Table of density, Poisson's ratio and elastic constant C12 for crystals that contain vanadium

Calculated density, Poisson's ratio and elastic constant C12 (method PET-OMat-S, code UPET) are tabulated for 11 crystals that contain vanadium.

```
crystal               density (g/cm³)  Poisson's ratio  C12 (GPa)
KV2SbO8 (R-3)                     3.2           0.0401      -0.37
VCuGe2O6 (R3)                     5.7           0.3201     148.31
HfVSi (half-Heusler)              7.5           0.4169      73.64
TiVMnCu (P4mm)                    6.9           0.3693     105.53
VWN2 (P-3m1)                     11.5           0.2278     203.94
V2NiPtSi2 (R3m)                   7.6           0.3400     121.10
TaVN2 (P-6)                      10.2           0.2792     224.89
Sr2VSbO6 (Fm-3m)                  5.7           0.3124     120.35
NbVCN (P3m1)                      6.9           0.3045     180.97
VSn3S8 (R-3m)                     3.9           0.2409      21.03
V3AlC2 (P6_3/mmc)                 5.1           0.1919      73.95
```

Of all entries, the density is highest for VWN2, at 11.5 g/cm³, and lowest for KV2SbO8, at 3.2 g/cm³. A higher density mostly goes with a higher elastic constant C12.

HfVSi and VCuGe2O6 do not follow this: HfVSi has the higher density (7.5 g/cm³ against 5.7 g/cm³), but its elastic constant C12 is lower (73.64 GPa against 148.31 GPa). A further exception: V2NiPtSi2 has the higher density (7.6 g/cm³ against 6.9 g/cm³ for NbVCN), yet its elastic constant C12 is lower (121.10 GPa against 180.97 GPa). The 3 crystals that contain nitrogen have a mean density of 9.5 g/cm³. For the others, the mean is 5.7 g/cm³.